Below you'll find 6 crystals of space group Pnma that contain sulfur with their mean nearest-neighbour distance, lattice parameter b and lattice parameter c. These are calculated values. The method was SevenNet-l3i5+D3(BJ), run in SevenNet. Unlike the other columns, the mean atomic mass is fixed by the formula.

\begin{tabular}{lrrrr}
\hline
crystal & mean nearest-neighbour distance (Å) & b (Å) & c (Å) & mean atomic mass (u) \\
\hline
Rb2S & 3.276 & 4.9558 & 9.9951 & 67.7 \\
SbSI & 2.712 & 4.0499 & 10.0730 & 93.6 \\
Sb2S3 & 2.551 & 3.8453 & 10.8711 & 67.9 \\
BiSCl & 2.728 & 4.0002 & 9.6135 & 92.2 \\
BiSI & 2.833 & 4.1535 & 10.2319 & 122.6 \\
BiSBr & 2.770 & 4.0505 & 9.7049 & 107.0 \\
\hline
\end{tabular}

The largest lattice parameter b belongs to Rb2S, with 4.9558 Å. The smallest belongs to Sb2S3, with 3.8453 Å. Crystals with a larger mean nearest-neighbour distance mostly have a larger lattice parameter b as well. It is a tendency, not a strict rule.

Against this, BiSCl has a larger mean nearest-neighbour distance than SbSI (2.728 Å against 2.712 Å). Its lattice parameter b, 4.0002 Å, is smaller than that of SbSI, 4.0499 Å. In the series BiSCl 4.0002 Å, BiSBr 4.0505 Å, BiSI 4.1535 Å, one element moves down its group. Each step raises the lattice parameter b.